Crystals of space group Pm: effective electron mass and minimum direct gap

The table below lists effective electron mass and minimum direct gap for 12 crystals of space group Pm, all calculated at the PBE level with CP2K.

| crystal | electron mass (mₑ) | minimum direct gap (eV) |
|---|---|---|
| AlIn3N4 | 0.06 | 0.299 |
| Sc3AlN4 | 0.61 | 1.691 |
| Mg3Zn4CdTe8 | 0.11 | 1.205 |
| ScAlGa2N4 | 0.27 | 2.596 |
| Ta3SbO10 | 0.62 | 1.658 |
| Al2GaInAs3P | 0.07 | 0.805 |
| La2YScO6 | 0.64 | 3.579 |
| Pb2TeSe | 0.15 | 0.484 |
| Al3InO6 | 0.33 | 1.901 |
| Sc4Ga3BN8 | 0.34 | 2.313 |
| ZrTi3O8 | 1.65 | 3.038 |
| GeSn2N4 | 0.14 | 0.321 |

Looking across the table, effective electron mass and minimum direct gap tend to rise together, although the trend is not strict. Against this trend, Ta3SbO10 has a larger effective electron mass than ScAlGa2N4 (0.62 mₑ and 0.27 mₑ), but its minimum direct gap of 1.658 eV is smaller than the 2.596 eV of ScAlGa2N4. Another exception concerns Pb2TeSe and Mg3Zn4CdTe8. With 0.15 mₑ against 0.11 mₑ, Pb2TeSe has the larger effective electron mass of the two, but its minimum direct gap (0.484 eV) is smaller than that of Mg3Zn4CdTe8 (1.205 eV). The largest effective electron mass in the table belongs to ZrTi3O8, at 1.65 mₑ, and the smallest to AlIn3N4, at 0.06 mₑ. On average, the effective electron mass comes to 0.81 mₑ for the 4 crystals that contain oxygen, against 0.22 mₑ for the rest.